### Longitudinal speed of sound, density and shear modulus of crystals of space group P3m1

Using MACE 0.3.16 with MACE-MPA-0, we obtained the longitudinal speed of sound, density and shear modulus of 17 crystals of space group P3m1, listed in the table below. Unlike the other columns, the mean atomic mass comes from the formula and not from the calculations.

\begin{tabular}{lrrrr}
\hline
crystal & longitudinal speed of sound (km/s) & mean atomic mass (u) & density (g/cm³) & shear modulus (GPa) \\
\hline
HfTaC & 4.5 & 123.82 & 13.7 & 75.3 \\
TiNbW3N5 & 7.2 & 76.23 & 12.6 & 181.5 \\
HfTiMo2CN3 & 7.0 & 59.04 & 9.2 & 107.2 \\
Zr3Ta3Al2C4 & 6.2 & 76.54 & 8.8 & 113.2 \\
LaCeO3 & 4.5 & 65.41 & 6.8 & 27.4 \\
CdHg2Se3 & 2.9 & 125.08 & 6.7 & 12.9 \\
Cd3Hg3SeS5 & 3.3 & 98.19 & 6.0 & 14.0 \\
TiMnAsP & 4.9 & 52.18 & 5.6 & 54.3 \\
FeCuSe2 & 3.6 & 69.33 & 5.4 & 11.2 \\
Zn4TeSeS2 & 4.2 & 66.53 & 4.7 & 22.9 \\
MgZn5Se6 & 4.3 & 68.75 & 4.7 & 24.0 \\
TiCrAlC & 8.2 & 34.71 & 4.6 & 109.1 \\
AlCuO2 & 5.6 & 30.63 & 4.4 & 36.0 \\
ZnBeS2 & 6.3 & 34.63 & 3.3 & 39.1 \\
LiInS2 & 4.1 & 46.47 & 3.3 & 15.0 \\
Al2PN & 8.4 & 24.74 & 2.7 & 54.4 \\
Sr3CaMg8 & 4.6 & 41.45 & 2.2 & 16.2 \\
\hline
\end{tabular}

At the top of the shear modulus range stands TiNbW3N5 with 181.5 GPa. At the bottom stands FeCuSe2 with 11.2 GPa. Crystals with a higher longitudinal speed of sound mostly have a higher shear modulus as well. An exception appears between Al2PN (longitudinal speed of sound 8.4 km/s, shear modulus 54.4 GPa) and Zr3Ta3Al2C4 (longitudinal speed of sound 6.2 km/s, shear modulus 113.2 GPa). The longitudinal speed of sound is higher for Al2PN, but its shear modulus is lower. Averaged over the 4 crystals that contain titanium, the shear modulus is 113.0 GPa. The remaining crystals average 35.5 GPa.